This table gives 12 crystals that contain oxygen with their minimum direct gaps, calculated in VASP with r2SCAN0. All structures had been relaxed with PBEsol before these calculations. Mean atomic mass is not a calculated result. It follows from the formula.

| crystal | structure | minimum direct gap (eV) | mean atomic mass (u) |
|---|---|---|---|
| TiSi2O6 | C2 | 7.3 | 22.2 |
| TiSiO4 | P2 | 6.9 | 23.3 |
| Mg2SiSnO6 | R3 | 6.6 | 29.1 |
| SnSiO4 | P2 | 5.7 | 35.1 |
| TiO2 | P4_2/nmc | 5.1 | 26.6 |
| ZrTiGe2O6 | P4mm | 5.0 | 38.0 |
| Li2NbVO6 | Amm2 | 4.9 | 25.4 |
| TiSiO4 | I4_1md | 4.5 | 23.3 |
| SnO2 | P3_221 | 4.4 | 50.2 |
| AlFe2BiO6 | R3 | 3.9 | 44.4 |
| ScInCu2O4 | C2/m | 3.7 | 43.9 |
| TiSnO3 | cubic perovskite | 3.0 | 42.9 |

Minimum direct gap tends to be smaller where mean atomic mass is higher. SnSiO4 and TiSiO4 (I4_1md) go against this: SnSiO4 has the higher mean atomic mass (35.1 u against 23.3 u) but the larger minimum direct gap (5.7 eV against 4.5 eV). Mean minimum direct gap: 6.2 eV for the 5 crystals that contain silicon, 4.3 eV for the others.